Formation energy, density of states near the Fermi level and mean nearest-neighbour distance of crystals that contain scandium from calculation

We calculated the formation energy, density of states near the Fermi level and mean nearest-neighbour distance of 10 crystals that contain scandium using rev-vdW-DF2 as implemented in VASP, and the results are collected in the following table. The column of mean atomic masses is derived from the formulas and is not a result of the calculations.

| crystal | structure | formation energy (eV/atom) | DOS within 0.2 eV of the Fermi level (states/eV per atom) | mean nearest-neighbour distance (Å) | mean atomic mass (u) |
|---|---|---|---|---|---|
| Sc2Te2S | R-3m | −1.46 | 0.192 | 2.7649 | 75.4 |
| ScBN2 | C2/m | −1.26 | 0.115 | 1.6515 | 20.9 |
| ScBN2 | Pmmn | −0.99 | 0.162 | 1.6607 | 20.9 |
| Sc2GeTe4 | R3m | −0.87 | 0.224 | 2.8514 | 96.1 |
| Sc2GeSnTe5 | R3m | −0.73 | 0.222 | 2.8830 | 102.1 |
| ScGe2BiSe5 | P3m1 | −0.64 | 0.222 | 2.6950 | 88.2 |
| Sc2GaC | P6_3/mmc | −0.60 | 0.696 | 2.4678 | 42.9 |
| Sc2AlGa | P4/mmm | −0.53 | 0.429 | 2.8994 | 46.7 |
| Sc2GeTe4 | R-3m | −0.29 | 1.032 | 2.8206 | 96.1 |
| ScGa2BN4 | P-6m2 | 0.02 | 0.202 | 1.8417 | 31.4 |

Among the crystals in the table, Sc2GeTe4 (R-3m) has the highest density of states near the Fermi level (1.032 states/eV per atom), whereas ScBN2 (C2/m) has the lowest (0.115 states/eV per atom). In general, a higher formation energy goes along with a higher density of states near the Fermi level in this set.

Not all pairs follow the trend. For ScGa2BN4, the formation energy is higher than for Sc2GeTe4 (R3m) (0.02 eV/atom against −0.87 eV/atom), while the density of states near the Fermi level of ScGa2BN4 (0.202 states/eV per atom) is lower than that of Sc2GeTe4 (R3m) (0.224 states/eV per atom). Averaged over the 3 crystals that contain boron, the density of states near the Fermi level is 0.160 states/eV per atom, compared with 0.431 states/eV per atom for the others.